Below are 13 crystals that contain oxygen with their volume per atom and density. The values come from calculations with PBE, run in VASP. The mean atomic mass is fixed by the formula. It is not an output of the calculations.

```
crystal   structure  mean atomic mass (u)  volume per atom (Å³)  density (g/cm³)
Bi4O           R-3m                 170.4                 26.29             10.8
Ge2Te3O        R-3m                  90.7                 23.50              6.4
Bi2Te2O3      P-6m2                 103.0                 23.34              7.3
Cd3O           R-3m                  88.3                 19.67              7.5
Cd2O          P-3m1                  80.3                 16.84              7.9
ZrPb2O4        Cmce                  81.4                 16.15              8.4
W2O3F3         Pmm2                  59.1                 15.28              6.4
Zn4O          P-43m                  55.5                 14.73              6.3
NaTaO          Cmmm                  73.3                 14.55              8.4
LaTaO4       Cmc2_1                  64.0                 14.06              7.6
TaNbO          Pmmm                  96.6                 13.73             11.7
ZnGa2O2      P4/mmm                  47.4                 13.08              6.0
MgCd2O3       P-3m1                  49.5                 12.47              6.6
```

The volume per atom ranges from 12.47 Å³ for MgCd2O3 to 26.29 Å³ for Bi4O. Most pairs of crystals follow one pattern. The one with the higher mean atomic mass also has the larger volume per atom. This does not hold for TaNbO and Cd2O. TaNbO has the higher mean atomic mass of the two, 96.6 u against 80.3 u. Its volume per atom of 13.73 Å³ is smaller than the 16.84 Å³ of Cd2O. The table can be split by whether the crystals contain tantalum. The 3 that do have a mean volume per atom of 14.11 Å³. The others have a mean of 18.14 Å³.